# Table of density and volume per atom for crystals of two elements

Here are 6 crystals of two elements. For each I give the density and volume per atom as I calculated them at the SevenNet-0 level with SevenNet 0.13.0.

<table>
<tr><th>crystal</th><th>density (g/cm³)</th><th>volume per atom (Å³)</th></tr>
<tr><td>CaO2 (I4/mmm)</td><td>3.189</td><td>12.5</td></tr>
<tr><td>Zn3O4 (Fd-3m)</td><td>5.513</td><td>11.2</td></tr>
<tr><td>GaN (rock salt)</td><td>7.106</td><td>9.8</td></tr>
<tr><td>NbCr2 (P6_3/mmc)</td><td>7.754</td><td>14.1</td></tr>
<tr><td>Ti3Pb (P6_3/mmc)</td><td>7.763</td><td>18.8</td></tr>
<tr><td>PdTe2 (CdI2 type)</td><td>7.806</td><td>25.6</td></tr>
</table>

PdTe2 comes out on top in volume per atom at 25.6 Å³, while GaN sits at the bottom with 9.8 Å³. As far as I can see, density and volume per atom tend to rise together here. I'd point out GaN and CaO2 as a counterexample. GaN has a density of 7.106 g/cm³ and CaO2 one of 3.189 g/cm³, while their volumes per atom are 9.8 Å³ and 12.5 Å³, so the volume per atom of GaN is smaller. To get the density, I divide the mean atomic mass by the volume per atom. Taking mass in u and volume in Å³, the factor 1.6605 converts the result to g/cm³. Ti3Pb and PdTe2 have nearly the same density (7.763 g/cm³ and 7.806 g/cm³), but their volumes per atom differ clearly: 18.8 Å³ and 25.6 Å³.